Below are the elastic constant C12, elastic constant C33 and mean nearest-neighbour distance of 15 crystals of space group P-6m2 that contain magnesium. Each value comes from a PET-OMat-S calculation carried out in UPET.

| crystal | C12 (GPa) | C33 (GPa) | mean nearest-neighbour distance (Å) |
|---|---|---|---|
| MgMn6Al3As3 | 86 | 216.4 | 2.56 |
| KMg7 | 31 | 47.9 | 3.26 |
| MgTaHg6 | 57 | 113.8 | 3.00 |
| MgCd3 | 29 | 49.2 | 3.08 |
| MgMn6Al2GaAs3 | 91 | 222.2 | 2.56 |
| MgSnN2 | 121 | 297.7 | 2.16 |
| Mg4As2Te | 39 | 60.1 | 2.60 |
| CaMg4Sc | 24 | 59.5 | 3.12 |
| MgHfHg6 | 61 | 108.0 | 3.04 |
| MgZr4AlC2 | 62 | 174.3 | 2.52 |
| Mg7Cd | 22 | 59.4 | 3.15 |
| Y2MgTiS6 | 64 | 71.6 | 2.51 |
| CaYMg4 | 26 | 61.8 | 3.19 |
| MgPb3 | 43 | 55.3 | 3.34 |
| Mg2TeSe | 36 | 107.3 | 2.86 |

On the whole, the elastic constant C12 is higher where the elastic constant C33 is higher, although the rule is not strict. One exception is CaYMg4, which has a higher elastic constant C33 than MgPb3 (61.8 GPa against 55.3 GPa) but a lower elastic constant C12 (26 GPa against 43 GPa). The 3 crystals that contain aluminium have a mean elastic constant C33 of 204.3 GPa, against 91.0 GPa for the others.

It should be kept in mind that such calculations do not establish that all of these crystals can be prepared, since some of them exist only on paper.